# Debye temperature, elastic constant C44 and maximum zone-centre phonon frequency without LO shift of crystals of three elements from calculation

The table below lists the Debye temperature, elastic constant C44 and maximum zone-centre phonon frequency without LO shift of 18 crystals of three elements. I calculated all values with PET-OMat-S+D3(BJ) in UPET.

```
crystal,elastic Debye temperature (K),C44 (GPa),"max. phonon at Γ, no LO shift (cm⁻¹)"
Rb2ICl (P4/mmm),141.82,4.0,114.35
Cd6Te5Se (P31m),151.97,10.2,177.65
ZnCdTe2 (P3m1),172.21,12.8,177.40
Zn4Te3Se (P-43m),216.55,30.1,191.54
Al5BiSb4 (R3m),259.11,24.2,327.87
LiInS2 (I-42d),261.39,25.8,401.85
AlInSe3 (R3c),263.06,22.9,292.32
YInN2 (P-4m2),306.43,39.2,557.97
TiCoBi (half-Heusler),328.44,53.9,246.17
LuNiP (half-Heusler),374.79,66.4,263.94
Al4As3P (P-43m),408.80,53.8,403.52
Al4AsP3 (R3m),485.82,39.1,463.97
TiCoAs (half-Heusler),490.23,94.3,295.51
Al2PN (R3m),632.06,52.1,650.42
LiZnN (half-Heusler),662.26,75.9,483.79
GaAlN2 (P3m1),741.60,100.1,705.84
Ti3Si3N8 (R-3m),762.33,73.6,894.83
Mg4ZnO5 (I4/mmm),802.92,127.5,635.25
```

Crystals with a higher maximum zone-centre phonon frequency without LO shift mostly have a higher Debye temperature as well. The tendency does not hold for YInN2 and TiCoAs. The maximum zone-centre phonon frequency without LO shift of YInN2 is 557.97 cm⁻¹ and that of TiCoAs is 295.51 cm⁻¹, but the Debye temperature of YInN2, 306.43 K, is lower than the 490.23 K of TiCoAs. The 5 crystals that contain nitrogen have a mean maximum zone-centre phonon frequency without LO shift of 658.57 cm⁻¹, the others one of 307.03 cm⁻¹.